The following table contains calculated effective hole mass, band gap and effective electron mass for 10 crystals that contain germanium. The calculations were done with GLLB-SC in GPAW 26.7.0. Prior to these calculations, the crystal structures were relaxed with r2SCAN. The column with the mean atomic mass is determined by the formula of each crystal rather than by the calculations.

| crystal | structure | hole mass (mₑ) | band gap (eV) | electron mass (mₑ) | mean atomic mass (u) |
|---|---|---|---|---|---|
| SiGe3O8 | C2 | 3.50 | 6.901 | 0.56 | 31 |
| Si2GeO6 | C2/c | 2.44 | 6.476 | 0.56 | 25 |
| Hf2SiGeO8 | Cmm2 | 2.11 | 5.349 | 0.61 | 49 |
| GeClF | P4/nmm | 0.87 | 4.262 | 0.55 | 42 |
| Hf3Ge3N8 | C2 | 1.04 | 3.533 | 0.55 | 62 |
| HfTiGe2O8 | C2/m | 2.84 | 3.518 | 0.57 | 42 |
| Ge3SnO8 | C2/m | 1.46 | 3.219 | 0.26 | 39 |
| GeSnN2 | Ima2 | 0.60 | 1.420 | 0.29 | 55 |
| MgGeSnS3 | P3m1 | 0.26 | 0.706 | 0.34 | 52 |
| Mg2Ge | antifluorite | 0.21 | 0.511 | 0.25 | 40 |

Looking at the effective electron masses and effective hole masses together, a larger effective electron mass is mostly accompanied by a larger effective hole mass. This does not hold for Hf2SiGeO8 and SiGe3O8. Although the effective electron mass of Hf2SiGeO8 is larger (0.61 mₑ compared with 0.56 mₑ), its effective hole mass of 2.11 mₑ is smaller than the 3.50 mₑ of SiGe3O8. The effective electron mass ranges from 0.25 mₑ for Mg2Ge to 0.61 mₑ for Hf2SiGeO8.